# Point defects in crystals that contain germanium: calculated outward shift of the neighbours and defect formation energy

This table collects our PBE results for the outward shift of the neighbours and defect formation energy of 14 point defects in crystals that contain germanium. We run all calculations in GPAW.

```json
[
  {"crystal": "SiGe", "crystal structure": "Cm", "defect": "Si vacancy (site 2 of 6), cell of 35 atoms", "mean outward shift of neighbours (Å)": -0.597, "defect formation energy (eV)": 2.760},
  {"crystal": "GePb", "crystal structure": "zinc blende", "defect": "Pb-on-Ge antisite, cell of 32 atoms", "mean outward shift of neighbours (Å)": 0.180, "defect formation energy (eV)": 0.632},
  {"crystal": "Zr2SiGeO8", "crystal structure": "I-4", "defect": "Ge-on-Zr antisite (site 2 of 2), cell of 24 atoms", "mean outward shift of neighbours (Å)": -0.034, "defect formation energy (eV)": 8.316},
  {"crystal": "GeC", "crystal structure": "P6_3mc", "defect": "C-on-Ge antisite (site 1 of 3), cell of 36 atoms", "mean outward shift of neighbours (Å)": -0.320, "defect formation energy (eV)": 3.329},
  {"crystal": "Ge5Sn3", "crystal structure": "P3m1", "defect": "Sn-on-Ge antisite (site 3 of 5), cell of 32 atoms", "mean outward shift of neighbours (Å)": 0.114, "defect formation energy (eV)": 0.300},
  {"crystal": "Si5GeN8", "crystal structure": "R-3m", "defect": "Si vacancy (4-fold site), cell of 27 atoms", "mean outward shift of neighbours (Å)": 0.204, "defect formation energy (eV)": 9.637},
  {"crystal": "Si3Ge3N8", "crystal structure": "R-3m", "defect": "Ge-on-Si antisite (6-fold site), cell of 28 atoms", "mean outward shift of neighbours (Å)": 0.064, "defect formation energy (eV)": 2.331},
  {"crystal": "Si2Ge3SnN8", "crystal structure": "Pm", "defect": "Si vacancy (site 1 of 2), cell of 27 atoms", "mean outward shift of neighbours (Å)": 0.010, "defect formation energy (eV)": 10.654},
  {"crystal": "Si5Ge6Sn", "crystal structure": "P3m1", "defect": "Sn-on-Ge antisite (site 6 of 6), cell of 36 atoms", "mean outward shift of neighbours (Å)": 0.129, "defect formation energy (eV)": 0.337},
  {"crystal": "Si5Ge2Sn", "crystal structure": "R3m", "defect": "Sn-on-Si antisite (site 1 of 5), cell of 32 atoms", "mean outward shift of neighbours (Å)": 0.148, "defect formation energy (eV)": 0.362},
  {"crystal": "Si4Ge3", "crystal structure": "Cm", "defect": "Si-on-Ge antisite (site 1 of 6), cell of 28 atoms", "mean outward shift of neighbours (Å)": -0.043, "defect formation energy (eV)": 0.042},
  {"crystal": "Si3GePb3C5", "crystal structure": "P3m1", "defect": "Pb vacancy (site 1 of 3), cell of 35 atoms", "mean outward shift of neighbours (Å)": 0.039, "defect formation energy (eV)": 4.102},
  {"crystal": "Ge", "crystal structure": "P6_3/mmc", "defect": "Ge vacancy (site 1 of 2), cell of 31 atoms", "mean outward shift of neighbours (Å)": -0.240, "defect formation energy (eV)": 2.143},
  {"crystal": "TiPtGe", "crystal structure": "half-Heusler", "defect": "Pt vacancy, cell of 23 atoms", "mean outward shift of neighbours (Å)": -0.140, "defect formation energy (eV)": 3.147}
]
```

We find no clear link between outward shift of the neighbours and defect formation energy here. The Si vacancy in SiGe gives the smallest outward shift of the neighbours we find in this table, -0.597 Å, while the Si vacancy in Si5GeN8 gives the largest outward shift of the neighbours, 0.204 Å.

The report treats neutral defects and gives their energies for atom exchange with the pure elements.